**The calculated ionisation energy and band gap of a set of sheets that contain selenium**

The table below lists the ionisation energy and band gap of 10 sheets that contain selenium, all calculated with r2SCAN in GPAW.

| crystal | ionisation energy (eV) | band gap (eV) |
|---|---|---|
| TaReSe2S2 | 5.57 | 1.167 |
| TiPt2TeSe4S | 4.98 | 0.216 |
| Pt3Se4S2 | 6.03 | 1.577 |
| ZrSnSe4 | 6.24 | 0.000 |
| ZrSe2 | 6.01 | 0.898 |
| Zr3TeSeS4 | 6.17 | 1.051 |
| Nb2WSe6 | 5.62 | 0.206 |
| PbAsSe | 5.99 | 0.994 |
| Sb2AsPSe8 | 5.48 | 0.749 |
| Pb4SeS3 | 4.59 | 1.960 |

The ionisation energy and the band gap show no clear relation to each other here. TaReSe2S2 (5.57 eV) and Nb2WSe6 (5.62 eV) are a near match in ionisation energy. In band gap, however, they stand well apart, at 1.167 eV and 0.206 eV.